# Transverse speed of sound, shear modulus and mean nearest-neighbour distance of crystals of space group R3

We take 13 crystals of space group R3 and compare their transverse speed of sound, shear modulus and mean nearest-neighbour distance, calculated with PET-OMat-S using UPET. The formula alone gives the mean atomic mass. It does not depend on the calculations.

```
crystal    transverse speed of sound (km/s)  mean atomic mass (u)  shear modulus (GPa)  mean nearest-neighbour distance (Å)
CoAuSn2                                1.68                123.33                   29                               2.6251
Si6Ge7Sn                               3.40                 56.83                   48                               2.4348
Al9Co4Ni2                              3.98                 39.73                   76                               2.4324
Ga3InS6                                2.24                 51.63                   22                               2.4314
Al3Co4Si                               3.71                 43.10                   84                               2.3379
ScRuBi2O6                              2.33                 66.00                   44                               2.1287
LuFeBi2O6                              2.20                 74.48                   43                               2.1276
Sc2TiBiO6                              2.80                 44.28                   45                               2.0529
LiHf2FeO6                              3.01                 51.58                   67                               2.0378
AlGa5N6                                4.57                 38.30                  115                               1.9392
Zr3Ge3N8                               3.11                 43.12                   52                               1.9131
Al2CoNiO6                              4.71                 26.76                  109                               1.8890
Li2TaPO6                               4.76                 32.18                  133                               1.8042
```

A higher transverse speed of sound usually comes with a higher shear modulus here, with some exceptions. The trend fails for Si6Ge7Sn and LiHf2FeO6. Si6Ge7Sn leads in transverse speed of sound, 3.40 km/s to 3.01 km/s, and yet its shear modulus of 48 GPa is lower than the 67 GPa of LiHf2FeO6.

Split the table: the 4 crystals that contain aluminium average 4.24 km/s in transverse speed of sound, the remaining ones 2.84 km/s. Li2TaPO6 has the highest transverse speed of sound in the table, 4.76 km/s, while CoAuSn2 has the lowest, 1.68 km/s.